## Crystals of space group P3m1 that contain antimony: calculated formation energy and lattice parameter a

Calculated with rSCAN in VASP 6.6.1, the formation energy and lattice parameter a of 11 crystals of space group P3m1 that contain antimony are collected in the table below. Unlike the other columns, the mean atomic mass is taken from the formula rather than calculated.

<table>
<tr><th>crystal</th><th>formation energy (eV/atom)</th><th>a (Å)</th><th>mean atomic mass (u)</th></tr>
<tr><td>AlInSbAs</td><td>-0.35</td><td>4.3335</td><td>84.6</td></tr>
<tr><td>In3SbAs2</td><td>-0.31</td><td>4.4283</td><td>102.7</td></tr>
<tr><td>InAlSb2</td><td>-0.23</td><td>4.4869</td><td>96.3</td></tr>
<tr><td>GaIn2Sb2P</td><td>-0.24</td><td>4.3835</td><td>95.6</td></tr>
<tr><td>Ga3SbAs2</td><td>-0.35</td><td>4.1231</td><td>80.1</td></tr>
<tr><td>GaIn2Sb2As</td><td>-0.26</td><td>4.4386</td><td>103.0</td></tr>
<tr><td>Al3SbAs2</td><td>-0.48</td><td>4.1318</td><td>58.8</td></tr>
<tr><td>Ga2SbAs3</td><td>-0.13</td><td>4.0015</td><td>81.0</td></tr>
<tr><td>AlBSbAs</td><td>0.29</td><td>3.8304</td><td>58.6</td></tr>
<tr><td>AlGaInSb3</td><td>-0.23</td><td>4.4334</td><td>96.1</td></tr>
<tr><td>AlGaSbAs</td><td>-0.32</td><td>4.1823</td><td>73.3</td></tr>
</table>

- Lattice parameter a and mean atomic mass tend to rise together here, with some exceptions.
- Against the tendency, Al3SbAs2 shows a larger lattice parameter a than Ga2SbAs3 (4.1318 Å vs. 4.0015 Å), while its mean atomic mass is lower (58.8 u vs. 81.0 u).
- At the top of the lattice parameter a range sits InAlSb2 with 4.4869 Å. At the bottom is AlBSbAs with 3.8304 Å.